Here are 17 films with (11-20) faces, each with its minimum direct gap and electron affinity. The numbers come from calculations with rev-vdW-DF2, run in VASP 6.6.1. These calculations start from structures relaxed with PBE.

```
crystal           crystal structure                     film  minimum direct gap (eV)  electron affinity (eV)
Al5As4P(11-20)                  R3m                    4.0 Å                    2.151                   3.862
Zn2SeS(11-20)                   R3m                    7.9 Å                    1.994                   4.070
SiGe2Sn(11-20)                  R3m          4.2 Å, H-capped                    1.943                   3.426
CdPbSeS(11-20)                  R3m                   10.6 Å                    1.802                   3.841
Cd3SeS2(11-20)                 P3m1                    6.4 Å                    1.523                   4.457
ZnCd2Te3(11-20)                P3m1                    6.9 Å                    1.397                   4.055
AlIn2AsP2(11-20)               P3m1                    8.3 Å                    1.282                   4.194
ZnSiN2(11-20)                  R-3m                    8.5 Å                    1.208                   4.401
Mg2GeSe3(11-20)               P-3m1                    7.9 Å                    1.206                   3.857
SiGe4Sn(11-20)                 P3m1          8.3 Å, H-capped                    1.076                   3.850
CaHfPN(11-20)                   R3m                    7.0 Å                    0.962                   3.170
CdGe2Te3(11-20)                   –  13 Å, Cd at the surface                    0.915                   4.481
InAs(11-20)                wurtzite                    8.7 Å                    0.903                   4.353
GeTe(11-20)                       –  13 Å, Ge at the surface                    0.759                   4.312
CaCuP(11-20)               P6_3/mmc                    8.1 Å                    0.663                   3.244
In2CS(11-20)                    R3m                    7.7 Å                    0.624                   4.637
Ge2PbTe3(11-20)                   –  13 Å, Pb at the surface                    0.552                   3.896
```

The minimum direct gap and the electron affinity do not follow each other in any obvious way. The electron affinity spans a range from 3.170 eV for CaHfPN(11-20) to 4.637 eV for In2CS(11-20). Crystals that contain phosphorus number 4 here. They have a mean electron affinity of 3.618 eV, while the others have one of 4.126 eV.